Crystals that contain germanium: calculated band gaps

For this exercise we take 7 crystals that contain germanium and tabulate their band gaps, values that were calculated with B3LYP using VASP 6.6.1. The crystal structures used here had been relaxed beforehand with another method, PBE+D3(BJ). Unlike the other columns, the mean atomic mass needs no calculation of this kind, since it follows from the formula.

```
crystal,band gap (eV),mean atomic mass (u)
GeSnSe2S2 (Pm),1.373,68.90
GeSe2 (Ibam),1.822,76.86
Ge2Se3S (Cm),2.157,69.04
GeSeS (Ima2),2.476,61.22
Ge2SeS3 (Cm),2.779,53.40
GeS2 (Ibam),3.174,45.58
MgGeO3 (P4mm),3.413,28.99
```

- Of all the crystals in the table, MgGeO3 has the largest band gap, 3.413 eV, and GeSnSe2S2 the smallest, 1.373 eV.
- Broadly speaking, the crystals with a higher mean atomic mass are those with a smaller band gap, though the link is a tendency rather than a rule.
- One exception is GeSe2 compared with GeSnSe2S2. Its mean atomic mass of 76.86 u exceeds the 68.90 u of GeSnSe2S2, while its band gap of 1.822 eV is larger than the 1.373 eV of GeSnSe2S2.